8 lead-doped crystals, each with its distance to the site's neighbours and change in volume per atom. The numbers come from my GFN1-xTB calculations in tblite 0.8.0.

| crystal | crystal structure | defect | mean distance to neighbours (Å) | change in volume (%) |
|---|---|---|---|---|
| LiCdC12 | P6/mmm | Pb-doped, cell of 56 atoms | 3.59 | -1.05 |
| GaInP2 | P3m1 | Pb-doped, cell of 36 atoms | 2.64 | 1.16 |
| In5As2P3 | Imm2 | Pb-doped, cell of 30 atoms | 2.66 | 1.39 |
| HfTi4N5 | R-3m | Pb-doped, cell of 40 atoms | 2.39 | 1.40 |
| Ga3In2As5 | R3m | Pb-doped, cell of 30 atoms | 2.74 | 1.79 |
| Ti2CN | R-3m | Pb-doped, cell of 28 atoms | 2.35 | 2.30 |
| GaAs | zinc blende | Pb-doped, cell of 32 atoms | 2.81 | 2.38 |
| Al3Ga3AsP5 | Cm | Pb-doped, cell of 24 atoms | 2.74 | 3.08 |

Of all entries, Pb-doped LiCdC12 has the largest distance to the site's neighbours (3.59 Å) and Pb-doped Ti2CN the smallest (2.35 Å). Sorting by change in volume per atom gives no clear order in the distance to the site's neighbours.